### A table of crystals of two elements: minimum direct gaps

Using G0W0@LDA in ABINIT 10.8.3, we calculated the minimum direct gaps of 18 crystals of two elements, and the results are collected in the table below. The crystal structures had already been relaxed with PBEsol before these calculations were made. The mean atomic mass in the table is not a calculated result, but follows directly from each formula.

| crystal | mean atomic mass (u) | minimum direct gap (eV) |
|---|---|---|
| ZnTe (P6_422) | 96.5 | 1.0 |
| FeS2 (Pnnm) | 40.0 | 1.1 |
| Cs3Bi (Fm-3m) | 151.9 | 1.4 |
| Mg3P2 (P-3m1) | 27.0 | 2.5 |
| SnO2 (rutile) | 50.2 | 2.7 |
| SnO2 (P4_2/mnm) | 50.2 | 2.7 |
| GaN (wurtzite) | 41.9 | 3.2 |
| SrS (rock salt) | 59.8 | 4.5 |
| ZrO2 (fluorite) | 41.1 | 5.4 |
| KI (CsCl type) | 83.0 | 5.6 |
| CsBr (CsCl type) | 106.4 | 6.7 |
| AlN (rock salt) | 20.5 | 7.3 |
| CsCl (CsCl type) | 84.2 | 7.9 |
| BaCl2 (fluorite) | 69.4 | 8.0 |
| Li2O (antifluorite) | 10.0 | 8.2 |
| CsF (zinc blende) | 76.0 | 8.4 |
| CsF (CsCl type) | 76.0 | 9.2 |
| MgF2 (rutile) | 20.8 | 11.7 |

No crystal in the table has a minimum direct gap above that of MgF2, which comes to 11.7 eV, and none falls below that of ZnTe, at 1.0 eV. Plotting the minimum direct gap against the mean atomic mass for these crystals would give a scatter with no clear trend. AlN (20.5 u) and MgF2 (20.8 u) are a near match in mean atomic mass. In minimum direct gap, however, they stand well apart, at 7.3 eV and 11.7 eV.